Point defects in crystals that contain aluminium and their gap between filled and empty levels and maximum shift of a host atom

The table lists the gap between filled and empty levels and maximum shift of a host atom of 10 point defects in crystals that contain aluminium. All values were calculated with PBE in VASP.

\begin{tabular}{lrrrr}
\hline
crystal & crystal structure & defect & gap between filled and empty levels (eV) & max. shift of a host atom (Å) \\
\hline
LiAl5S8 & F-43m & Al vacancy (6-fold site), cell of 27 atoms & 0.360 & 0.9 \\
AlIn4As5 & R3m & As vacancy (site 3 of 5), cell of 29 atoms & 0.000 & 0.4 \\
AlGaIn4Sb6 & Pm & In vacancy (site 4 of 4), cell of 23 atoms & 0.000 & 0.4 \\
AlInO3 & Cm & In-on-Al antisite (4-fold site), cell of 30 atoms & 1.534 & 0.3 \\
Al3AsP2 & Cm & Al interstitial, cell of 25 atoms & 0.000 & 0.2 \\
AlGa2InO6 & R3 & Ga-on-In antisite, cell of 40 atoms & 2.317 & 0.2 \\
Al5GaAs6 & Pmm2 & As-on-Al antisite (site 1 of 3), cell of 24 atoms & 0.221 & 0.1 \\
AlGaIn2N4 & P3m1 & Al-on-Ga antisite, cell of 32 atoms & 0.617 & 0.1 \\
AlCuO2 & P6\_3/mmc & Cu vacancy, cell of 31 atoms & 0.000 & 0.0 \\
AlN & rock salt & N vacancy, cell of 31 atoms & 0.000 & 0.0 \\
\hline
\end{tabular}

Split the table. The 3 crystals that contain oxygen average 1.284 eV in gap between filled and empty levels. The others average 0.171 eV. There is no clear link between the maximum shift of a host atom and the gap between filled and empty levels in these data.